Calculated change in volume per atom, gap between filled and empty levels and distance to the site's neighbours for arsenic-doped crystals that contain phosphorus

This update covers 12 arsenic-doped crystals that contain phosphorus, with the change in volume per atom, gap between filled and empty levels and distance to the site's neighbours of each calculated with r2SCAN in VASP 6.6.1.

| crystal | crystal structure | defect | change in volume (%) | gap between filled and empty levels (eV) | mean distance to neighbours (Å) |
|---|---|---|---|---|---|
| LiPF6 | R-3 | As-doped, cell of 32 atoms | 2.279 | 6.8 | 1.739 |
| ZnSnP2 | I-42d | As-doped, cell of 32 atoms | 2.179 | 0.0 | 2.531 |
| BPO4 | I-4 | As-doped, cell of 30 atoms | 1.885 | 6.4 | 1.688 |
| KPTeH2O3 | Cm | As-doped, cell of 32 atoms | 1.288 | 2.5 | 1.737 |
| BP | zinc blende | As-doped, cell of 32 atoms | 1.039 | 1.5 | 2.044 |
| Na4HgP2 | R-3m | As-doped, cell of 28 atoms | 1.003 | 1.2 | 2.482 |
| TaNbP2 | Cm | As-doped, cell of 24 atoms | 0.849 | 0.0 | 2.584 |
| CdGeP2 | I-42d | As-doped, cell of 32 atoms | 0.749 | 1.2 | 2.524 |
| LiMgP | half-Heusler | As-doped, cell of 48 atoms | 0.637 | 1.8 | 2.626 |
| AlGaIn4P6 | P3m1 | As-doped, cell of 36 atoms | 0.576 | 1.1 | 2.501 |
| PtP2 | Pa-3 | As-doped, cell of 48 atoms | 0.478 | 1.3 | 2.410 |
| InP | zinc blende | As-doped, cell of 32 atoms | 0.115 | 0.7 | 2.549 |

As a rough rule here, the larger the distance to the site's neighbours, the smaller the gap between filled and empty levels. The trend does not hold for As-doped LiMgP compared with As-doped AlGaIn4P6. With 2.626 Å against 2.501 Å, As-doped LiMgP has the larger distance to the site's neighbours, but its gap between filled and empty levels of 1.8 eV is larger than that of As-doped AlGaIn4P6, which is 1.1 eV.